# Calculated lattice parameter a, density of states near the Fermi level and formation energy for crystals of space group P-3m1 that contain nitrogen

The table below covers 10 crystals of space group P-3m1 that contain nitrogen and gives the lattice parameter a, density of states near the Fermi level and formation energy of each. PBE calculations in VASP supply every value.

<table>
<tr><th>crystal</th><th>a (Å)</th><th>DOS within 0.2 eV of the Fermi level (states/eV per atom)</th><th>formation energy (eV/atom)</th></tr>
<tr><td>Hf2TaC2N</td><td>3.227</td><td>0.25</td><td>−1.20</td></tr>
<tr><td>Hf2NbCN2</td><td>3.211</td><td>0.31</td><td>−1.29</td></tr>
<tr><td>Hf2TiC2N</td><td>3.203</td><td>0.18</td><td>−1.26</td></tr>
<tr><td>Hf4Ru2BN</td><td>3.201</td><td>0.73</td><td>−0.65</td></tr>
<tr><td>Zr4Mo2CN</td><td>3.189</td><td>1.09</td><td>−0.44</td></tr>
<tr><td>ZrNb2CN2</td><td>3.184</td><td>0.38</td><td>−1.15</td></tr>
<tr><td>Hf4W2BN</td><td>3.143</td><td>1.02</td><td>−0.28</td></tr>
<tr><td>ZrV2N3</td><td>3.052</td><td>0.74</td><td>−1.16</td></tr>
<tr><td>Ti4Al2CN</td><td>3.034</td><td>0.46</td><td>−0.96</td></tr>
<tr><td>V2CrWN4</td><td>2.767</td><td>0.39</td><td>−0.77</td></tr>
</table>

Zr4Mo2CN has the highest density of states near the Fermi level in the table, at 1.09 states/eV per atom, and Hf2TiC2N has the lowest, at 0.18 states/eV per atom. The formation energy and the density of states near the Fermi level tend to rise together: a higher formation energy usually comes with a higher density of states near the Fermi level. The tendency does not hold for V2CrWN4 and ZrV2N3. Although V2CrWN4 has a higher formation energy (−0.77 eV/atom, against −1.16 eV/atom for ZrV2N3), its density of states near the Fermi level of 0.39 states/eV per atom is lower than the 0.74 states/eV per atom of ZrV2N3.